We calculated the substitution energy, distance to the site's neighbours and change in volume per atom of 10 point defects in crystals that contain magnesium with PBE, using Quantum ESPRESSO 7.5. The values are collected below.

<table>
<tr><th>crystal</th><th>crystal structure</th><th>defect</th><th>substitution energy (eV)</th><th>mean distance to neighbours (Å)</th><th>change in volume (%)</th></tr>
<tr><td>MgSiO3</td><td>Imm2</td><td>Ge-doped, cell of 30 atoms</td><td>3.1</td><td>1.9005</td><td>2.32</td></tr>
<tr><td>MgCd2S3</td><td>P6_3mc</td><td>Hg-doped, cell of 36 atoms</td><td>1.1</td><td>2.5812</td><td>0.16</td></tr>
<tr><td>MgZnO2</td><td>C2/m</td><td>Ga-doped, cell of 36 atoms</td><td>0.9</td><td>2.0820</td><td>1.54</td></tr>
<tr><td>MgHfAl2O6</td><td>Imm2</td><td>Bi-doped, cell of 40 atoms</td><td>5.8</td><td>2.4776</td><td>2.98</td></tr>
<tr><td>MgTiO3</td><td>R-3</td><td>V-doped, cell of 40 atoms</td><td>2.5</td><td>1.8530</td><td>−0.36</td></tr>
<tr><td>Mg2TeSe</td><td>P-4m2</td><td>Br-doped, cell of 32 atoms</td><td>0.6</td><td>2.8194</td><td>−0.32</td></tr>
<tr><td>Mg2Zr3O8</td><td>P6_3mc</td><td>Bi-doped, cell of 26 atoms</td><td>7.9</td><td>2.2485</td><td>1.96</td></tr>
<tr><td>MgAl3B8</td><td>P6/mmm</td><td>In-doped, cell of 48 atoms</td><td>2.7</td><td>2.5639</td><td>1.41</td></tr>
<tr><td>MgZnCd2Te4</td><td>I-4</td><td>Cu-doped, cell of 32 atoms</td><td>1.4</td><td>2.6529</td><td>−2.13</td></tr>
<tr><td>CaMgF4</td><td>Cmmm</td><td>Sb-doped, cell of 24 atoms</td><td>5.8</td><td>2.4545</td><td>6.15</td></tr>
</table>

The substitution energy and the change in volume per atom tend to rise together: where the substitution energy is higher, the change in volume per atom is usually larger. The tendency does not hold for V-doped MgTiO3 and Ga-doped MgZnO2. With a substitution energy of 2.5 eV against 0.9 eV, V-doped MgTiO3 still has a change in volume per atom of −0.36 %, which is smaller than the 1.54 % of Ga-doped MgZnO2. At the two ends of the change in volume per atom range are Sb-doped CaMgF4, with 6.15 %, and Cu-doped MgZnCd2Te4, with −2.13 %. Energies of the neutral defects here are computed for atoms taken from or given to the pure elements.